Calculated change in volume per atom, distance to the site's neighbours and maximum atomic spin moment (method PBEsol, code VASP) are tabulated for 11 point defects in crystals that contain lithium.

```
crystal,crystal structure,defect,change in volume (%),mean distance to neighbours (Å),max. spin moment of an atom (μB)
Li2Ti6O13,C2/m,7.69% N,0.8,2.063,0.467
LiBr,rock salt,"Te-doped, cell of 32 atoms",2.0,2.827,0.366
LiBO2,I-42d,25% Zn,14.0,1.897,0.140
LiNbO3,C2/m,"Co-doped, cell of 30 atoms",-3.6,2.124,2.031
LiInSi2O6,C2/c,"Al-doped, cell of 40 atoms",1.4,1.750,0.304
Li2NbBiO6,R-3,"Zr-doped, cell of 40 atoms",1.4,2.073,0.056
Li3NbS4,P-43m,12.5% As,0.9,2.672,0.291
LiInO,P4/mmm,12.5% Co,1.2,1.883,1.167
LiAlO2,R-3m,"25% Cd, +1% biaxial strain in the (0001) plane",3.2,2.112,0.148
Li3N,P6/mmm,"Mn-doped, +1% biaxial strain in the (0001) plane, cell of 32 atoms",-0.1,1.880,3.496
Li4H8Br3ClO4,Pm,12.5% Ni,-0.2,2.029,0.873
```

A larger maximum atomic spin moment mostly goes with a smaller change in volume per atom. Te-doped LiBr and Li3NbS4 with 12.5% As do not follow this: Te-doped LiBr has the larger maximum atomic spin moment (0.366 μB against 0.291 μB), but its change in volume per atom is larger (2.0 % against 0.9 %).